The following table reports calculated density of states near the Fermi level and net spin moment per atom for 10 films that contain copper, obtained with r2SCAN in VASP 6.6.1. The structures entering the calculations were taken from an earlier relaxation with PBE.

```
crystal            crystal structure                    film  DOS within 0.2 eV of the Fermi level (states/eV per atom)  net moment per atom (μB)
Al2CoCuRu2(100)                 Cmmm                   6.2 Å                                                      0.771                      0.50
CoNiCu(110)                     I4mm                   7.1 Å                                                      0.896                      0.85
Al3Co5Cu5Sn2(100)                  –  7 Å, Sn at the surface                                                      0.593                      0.49
AlCoCu(110)             half-Heusler                   3.9 Å                                                      0.554                      0.45
Co3Cu2(001)                     Immm                  12.6 Å                                                      0.804                      1.08
CoNiCuSn(010)                 P2_1/m                   4.3 Å                                                      0.694                      0.55
Co2Cu4Ag(100)                   C2/m                   5.3 Å                                                      0.580                      0.57
CoCu(11-20)                     R-3m                   7.5 Å                                                      0.622                      0.91
Na2CuO2(010)                    Immm                   6.8 Å                                                      0.141                      0.20
NiCuRu(110)                     I4mm                   7.3 Å                                                      1.018                      0.64
```

Values of the net spin moment per atom span the interval between 0.20 μB, found for Na2CuO2(010), and 1.08 μB, found for Co3Cu2(001). The density of states near the Fermi level and the net spin moment per atom are positively correlated: where the density of states near the Fermi level is higher, the net spin moment per atom is usually larger too. For Al2CoCuRu2(100) and Co2Cu4Ag(100) the trend is reversed: Al2CoCuRu2(100) has the higher density of states near the Fermi level of the two (0.771 states/eV per atom against 0.580 states/eV per atom), while its net spin moment per atom is smaller (0.50 μB against 0.57 μB).